**Calculated values: distance to the site's neighbours and change in volume per atom of point defects in crystals that contain cadmium**

We calculated the distance to the site's neighbours and change in volume per atom of 10 point defects in crystals that contain cadmium with PBEsol in SIESTA. The table collects the results.

| crystal | crystal structure | defect | mean distance to neighbours (Å) | change in volume (%) |
|---|---|---|---|---|
| CdS | zinc blende | Br-doped, cell of 32 atoms | 2.8460 | 2.668 |
| Mg4CdO5 | I-4m2 | 20% N | 2.1222 | 2.412 |
| CdSnF6 | R-3 | In-doped, cell of 32 atoms | 2.1519 | 0.442 |
| Cd2TeSe | P-4m2 | As-doped, cell of 32 atoms | 2.5848 | −0.344 |
| Zn2Cd2TeSe3 | P3m1 | 25% Al | 2.5769 | −0.908 |
| CdO | wurtzite | Y-doped, −1% biaxial strain in the (0001) plane, cell of 36 atoms | 2.1607 | −1.256 |
| ZrCdSb2 | P3m1 | 11.1% Cu | 2.6656 | −1.404 |
| CdTe | P3_121 | Se-doped, cell of 24 atoms | 2.6955 | −1.667 |
| Cs2CdSe2O6 | R-3m | Zn-doped, cell of 44 atoms | 2.1702 | −1.753 |
| CdHgSeS | R3m | 14.3% Cu | 2.3506 | −2.973 |

Across the table, the change in volume per atom gives no clear indication of the distance to the site's neighbours. Of all entries, Br-doped CdS has the largest distance to the site's neighbours and Mg4CdO5 with 20% N the smallest distance to the site's neighbours, with 2.8460 Å and 2.1222 Å.